For 10 crystals that contain gold, the table gives the density, formation energy and mean nearest-neighbour distance as obtained from PBE+D3(BJ) calculations carried out with VASP 6.6.1. The column with the mean atomic mass is taken from the formula of each crystal rather than computed.

| crystal | mean atomic mass (u) | density (g/cm³) | formation energy (eV/atom) | mean nearest-neighbour distance (Å) |
|---|---|---|---|---|
| Ba2ScAuCl8 (P4mm) | 67 | 4.1 | -1.883 | 2.6946 |
| AlAuNCl (R3m) | 68 | 5.9 | 0.217 | 2.0849 |
| ScAuO2 (P3m1) | 68 | 7.4 | -1.653 | 1.9929 |
| CsRbInAuCl6 (F-43m) | 74 | 4.3 | -1.364 | 2.8007 |
| AlAuSeS (P3m1) | 84 | 6.0 | -0.373 | 2.3381 |
| Ga2Au (antifluorite) | 112 | 9.8 | -0.212 | 2.6481 |
| AuBiPF (P3m1) | 114 | 8.3 | -0.402 | 2.4125 |
| ScAuI4 (C2/m) | 125 | 6.0 | -1.018 | 2.8913 |
| In3Au (P6_3/mmc) | 135 | 9.3 | -0.007 | 2.9330 |
| AuBiTe2 (P3m1) | 165 | 8.4 | 0.088 | 2.8949 |

Of the crystals listed, In3Au has the largest mean nearest-neighbour distance, 2.9330 Å, and ScAuO2 the smallest, 1.9929 Å. Crystals with a higher mean atomic mass tend to have a larger mean nearest-neighbour distance as well, although the trend is not without exceptions. An exception is found in AlAuSeS and Ba2ScAuCl8, where the crystal with the higher mean atomic mass, AlAuSeS (84 u against 67 u), has the smaller mean nearest-neighbour distance, 2.3381 Å against 2.6946 Å. One more exception involves AuBiPF and CsRbInAuCl6. If we compare the two, the mean atomic mass of AuBiPF is higher, 114 u against 74 u. Its mean nearest-neighbour distance, however, is smaller: 2.4125 Å for AuBiPF and 2.8007 Å for CsRbInAuCl6.